Table of point defects in crystals that contain selenium with change in volume per atom and distance to the site's neighbours

The table lists the change in volume per atom and distance to the site's neighbours of 9 point defects in crystals that contain selenium. All values were calculated with PBEsol in GPAW.

```json
[
  {"crystal": "Zn2Cd2SeS3", "crystal structure": "P3m1", "defect": "Li-doped, cell of 32 atoms", "change in volume (%)": -2.15, "mean distance to neighbours (Å)": 2.43},
  {"crystal": "SnPbSeS", "crystal structure": "Pmm2", "defect": "25% P", "change in volume (%)": -1.94, "mean distance to neighbours (Å)": 2.90},
  {"crystal": "ZrHfSeC", "crystal structure": "R3m", "defect": "25% P, −2.4% biaxial strain in the (0001) plane", "change in volume (%)": -1.32, "mean distance to neighbours (Å)": 2.70},
  {"crystal": "TeSe5", "crystal structure": "P1", "defect": "20% Sb", "change in volume (%)": -0.62, "mean distance to neighbours (Å)": 2.82},
  {"crystal": "Pb3SeS2", "crystal structure": "P-3m1", "defect": "As-doped, cell of 24 atoms", "change in volume (%)": -0.60, "mean distance to neighbours (Å)": 2.94},
  {"crystal": "SnPb3Se4", "crystal structure": "Pm-3m", "defect": "12.5% Cl", "change in volume (%)": 0.44, "mean distance to neighbours (Å)": 3.08},
  {"crystal": "Ga2HgSe4", "crystal structure": "I-4", "defect": "Sn-doped, cell of 35 atoms", "change in volume (%)": 1.23, "mean distance to neighbours (Å)": 2.71},
  {"crystal": "Cu2ZnSnSe4", "crystal structure": "I-4", "defect": "Si-doped, cell of 32 atoms", "change in volume (%)": 1.79, "mean distance to neighbours (Å)": 2.35},
  {"crystal": "Zn6Te3SeS2", "crystal structure": "P3m1", "defect": "16.7% Ga", "change in volume (%)": 2.81, "mean distance to neighbours (Å)": 2.52}
]
```

Zn6Te3SeS2 with 16.7% Ga has the largest change in volume per atom, with 2.81 %. Li-doped Zn2Cd2SeS3 has the smallest, with −2.15 %. For these crystals, knowing the change in volume per atom does not help to guess the distance to the site's neighbours.